Results for films with (11-20) faces that contain selenium: ionisation energy, electron affinity and band gap

For 13 films with (11-20) faces that contain selenium, ionisation energy, electron affinity and band gap were calculated with LAK in VASP 6.6.1 and are tabulated below. Structures were relaxed beforehand with PBEsol.

| crystal | crystal structure | film | ionisation energy (eV) | electron affinity (eV) | band gap (eV) |
|---|---|---|---|---|---|
| ZnCdSeS(11-20) | P3m1 | 8.1 Å | 6.346 | 3.66 | 2.7 |
| Cd2SeS(11-20) | P3m1 | 4.2 Å | 6.289 | 3.60 | 2.7 |
| ZnCdTeSe(11-20) | P3m1 | 4.3 Å | 5.939 | 3.11 | 2.8 |
| Hg2SeS(11-20) | P3m1 | 8.5 Å | 5.824 | 4.59 | 1.2 |
| MgCd4Te2Se3(11-20) | R3m | 6.6 Å | 5.741 | 3.63 | 2.1 |
| CdPbTeSe(11-20) | P3m1 | 4.6 Å | 5.275 | 3.06 | 2.2 |
| Rb3Sr3Se2C3O7F3(11-20) | – | 8 Å, Se at the surface | 5.268 | 2.22 | 3.0 |
| Pb2SeS(11-20) | R-3m | 4.2 Å | 4.926 | 2.96 | 2.0 |
| Pb5TeSe2S2(11-20) | R-3m | 8.6 Å | 4.789 | 3.33 | 1.5 |
| Ge5Te2Se2S(11-20) | R3m | 8.0 Å | 4.646 | 3.90 | 0.7 |
| YHSe(11-20) | P-6m2 | 5.7 Å | 4.630 | 3.05 | 1.6 |
| Sn2SeS(11-20) | R-3m | 8.3 Å | 4.608 | 3.53 | 1.1 |
| ScTlSe2(11-20) | R-3m | 5.9 Å | 4.606 | 3.69 | 0.9 |

Crystals whose band gap is larger tend to have a higher ionisation energy as well. This does not hold for Rb3Sr3Se2C3O7F3(11-20) and Hg2SeS(11-20). Although Rb3Sr3Se2C3O7F3(11-20) has the larger band gap (3.0 eV against 1.2 eV), its ionisation energy of 5.268 eV is lower than the 5.824 eV of Hg2SeS(11-20). For the 5 entries that contain cadmium, the mean ionisation energy comes to 5.918 eV, compared with 4.912 eV for the rest.